The density, formation energy and volume per atom of crystals that contain germanium

This table gives calculated values of the density, formation energy and volume per atom for 9 crystals that contain germanium, with every calculation done in the unnamed code at the PBEsol level.

```json
[
  {"crystal": "SiGe2Sn", "structure": "Pmm2", "density (g/cm³)": 4.884, "formation energy (eV/atom)": 0.08, "volume per atom (Å³)": 24.8},
  {"crystal": "Th2SiGeTe2", "structure": "P4/nmm", "density (g/cm³)": 8.731, "formation energy (eV/atom)": -0.97, "volume per atom (Å³)": 26.0},
  {"crystal": "Sc2GeTe2Se2", "structure": "P1", "density (g/cm³)": 5.391, "formation energy (eV/atom)": -0.96, "volume per atom (Å³)": 25.3},
  {"crystal": "SiGe3PbC5", "structure": "R3m", "density (g/cm³)": 6.703, "formation energy (eV/atom)": 0.58, "volume per atom (Å³)": 12.7},
  {"crystal": "TaWSi2Ge2", "structure": "Cm", "density (g/cm³)": 10.726, "formation energy (eV/atom)": -0.30, "volume per atom (Å³)": 14.6},
  {"crystal": "CoNi3Ge4", "structure": "R3", "density (g/cm³)": 8.788, "formation energy (eV/atom)": -0.24, "volume per atom (Å³)": 12.4},
  {"crystal": "Ru2Ge3SnO9", "structure": "P4/mmm", "density (g/cm³)": 6.327, "formation energy (eV/atom)": -0.78, "volume per atom (Å³)": 11.9},
  {"crystal": "AlCu6Ge", "structure": "Pmm2", "density (g/cm³)": 8.261, "formation energy (eV/atom)": -0.12, "volume per atom (Å³)": 12.1},
  {"crystal": "TiWGe", "structure": "R3m", "density (g/cm³)": 10.743, "formation energy (eV/atom)": 0.09, "volume per atom (Å³)": 15.7}
]
```

The two ends of the range of density are TiWGe, with the highest density of 10.743 g/cm³, and SiGe2Sn, with the lowest density of 4.884 g/cm³. For these crystals, the formation energy and the density vary without any clear connection to each other. With a formation energy of -0.97 eV/atom, Th2SiGeTe2 is very close to Sc2GeTe2Se2 at -0.96 eV/atom, yet the density of Th2SiGeTe2 is 8.731 g/cm³ compared with 5.391 g/cm³ for Sc2GeTe2Se2.